## Table of band gap, volume per atom and formation energy for crystals of space group F-43m

Calculations with WC in ABINIT gave band gap, volume per atom and formation energy for 8 crystals of space group F-43m. The table collects the results.

| crystal | band gap (eV) | volume per atom (Å³) | formation energy (eV/atom) |
|---|---|---|---|
| LiAlPtSn | 0.000 | 16.2 | -0.565 |
| LiInPtSn | 0.000 | 18.0 | -0.476 |
| LiCdPtSn | 0.000 | 17.3 | -0.512 |
| LiHfAlPd | 0.815 | 15.4 | -0.618 |
| LiMgPtSn | 0.000 | 16.6 | -0.704 |
| BaSrZrTiO6 | 2.417 | 13.2 | -3.291 |
| LiTiAlPd | 0.854 | 14.2 | -0.594 |
| LiZrAlPd | 0.867 | 15.7 | -0.650 |

The volume per atom and the band gap tend to move in opposite directions in this table. Compare LiZrAlPd with LiHfAlPd. The volume per atom of LiZrAlPd is larger: 15.7 Å³ against 15.4 Å³. The band gap of LiZrAlPd is larger: 0.867 eV against 0.815 eV.